Calculated distance to the site's neighbours, maximum gap near the Fermi level and change in volume per atom for point defects in crystals that contain hydrogen

This memo covers 9 point defects in crystals that contain hydrogen. For each one the table gives the distance to the site's neighbours, maximum gap near the Fermi level and change in volume per atom, calculated with PBEsol in Quantum ESPRESSO 7.5.

| crystal | crystal structure | defect | mean distance to neighbours (Å) | max. gap near the Fermi level (eV) | change in volume (%) |
|---|---|---|---|---|---|
| LiHS | Pmc2_1 | 25% Mn | 2.38 | 0.444 | -5.65 |
| AlH3 | Pnnm | 16.7% Ge | 1.77 | 1.054 | 4.33 |
| AgHF2 | R-3m | Cd-doped, cell of 32 atoms | 2.26 | 1.291 | -0.38 |
| LiH | rock salt | Pb-doped, cell of 54 atoms | 2.30 | 1.557 | 6.95 |
| Li2H2SeO5 | P2_1 | 25% Hg | 2.58 | 1.888 | 4.68 |
| RbH | rock salt | K-doped, cell of 54 atoms | 2.89 | 2.708 | -0.65 |
| LiH2BrO | Cmcm | 25% Te | 2.44 | 2.934 | 4.36 |
| KH | rock salt | Cs-doped, cell of 32 atoms | 2.95 | 2.963 | 2.90 |
| K3ZnH5 | I4/mcm | Ba-doped, cell of 36 atoms | 2.89 | 3.033 | -0.19 |

Ba-doped K3ZnH5 has the largest maximum gap near the Fermi level in the table, at 3.033 eV, and LiHS with 25% Mn the smallest maximum gap near the Fermi level, at 0.444 eV. Sorting the table by maximum gap near the Fermi level puts most crystals in a similar order by distance to the site's neighbours, so a larger maximum gap near the Fermi level usually means a larger distance to the site's neighbours.

Not every crystal fits. Compared with LiHS with 25% Mn, Cd-doped AgHF2 has a larger maximum gap near the Fermi level (1.291 eV versus 0.444 eV) but a smaller distance to the site's neighbours (2.26 Å versus 2.38 Å). I compared LiH2BrO with 25% Te and Cs-doped KH: the maximum gap near the Fermi level is 2.934 eV for LiH2BrO with 25% Te and 2.963 eV for Cs-doped KH, nearly equal, while the distance to the site's neighbours is 2.44 Å for LiH2BrO with 25% Te and 2.95 Å for Cs-doped KH.